Notes on crystals of four elements: minimum optical phonon frequency and density

This table lists the minimum optical phonon frequency and density of 10 crystals of four elements. All values were calculated with PBEsol in VASP 6.6.1.

| crystal | min. optical phonon at Γ (cm⁻¹) | density (g/cm³) |
|---|---|---|
| SrHf2CdO6 (Fm-3m) | −275.32 | 8.01 |
| BaCaTi2O6 (Fm-3m) | −142.78 | 5.09 |
| GaInHgTe4 (I-4) | 39.53 | 6.51 |
| KSr2AsCl2 (P-6m2) | 44.55 | 3.23 |
| BaCaLi2Bi2 (P-3m1) | 61.38 | 5.94 |
| Al3BAsP3 (Pmm2) | 79.15 | 2.90 |
| Sr2PtSeO6 (C2/m) | 88.51 | 6.10 |
| ScAl2GaO6 (P-3m1) | 114.03 | 4.41 |
| ZrNbCN (P4/mmm) | 200.70 | 7.63 |
| LiTiAlPd (F-43m) | 212.45 | 5.53 |

Knowing the minimum optical phonon frequency of a crystal in this table does not tell you much about its density. The mean density is 4.28 g/cm³ for the 3 crystals that contain aluminium. It is 6.07 g/cm³ for all the others.

How should we read a negative phonon frequency? By convention it marks an imaginary frequency. So a negative entry in this table means the structure is unstable in its present form.